The table lists the net spin moment per atom and formation energy of 8 crystals that contain manganese, calculated with PBEsol in SIESTA 5.4.2. The mean atomic mass follows from the formula alone and does not depend on the calculations.

| crystal | structure | mean atomic mass (u) | net moment per atom (μB) | formation energy (eV/atom) |
|---|---|---|---|---|
| Mn2HgS3 | P3m1 | 68 | 1.63 | -0.367 |
| Mn3Cu3Sb2As | P3m1 | 75 | 1.45 | 0.238 |
| MgMnC2O6 | R-3 | 20 | 0.50 | -1.815 |
| MnSnO3 | R3c | 44 | 0.98 | -1.525 |
| MnCoF6 | R-3 | 28 | 0.75 | -2.306 |
| Mn3Ga | Fm-3m | 59 | 0.76 | 0.017 |
| Mn3FeNi4 | P4/mmm | 57 | 2.04 | 0.038 |
| MnGa2S4 | I-4 | 46 | 0.71 | -0.709 |

Mn3FeNi4 has the largest net spin moment per atom in the table, and MgMnC2O6 has the smallest net spin moment per atom. The net spin moment per atom mostly increases together with the mean atomic mass. The trend does not hold for Mn3Cu3Sb2As and Mn3FeNi4. Although the mean atomic mass of Mn3Cu3Sb2As is higher (75 u compared with 57 u), its net spin moment per atom is smaller, at 1.45 μB against 2.04 μB.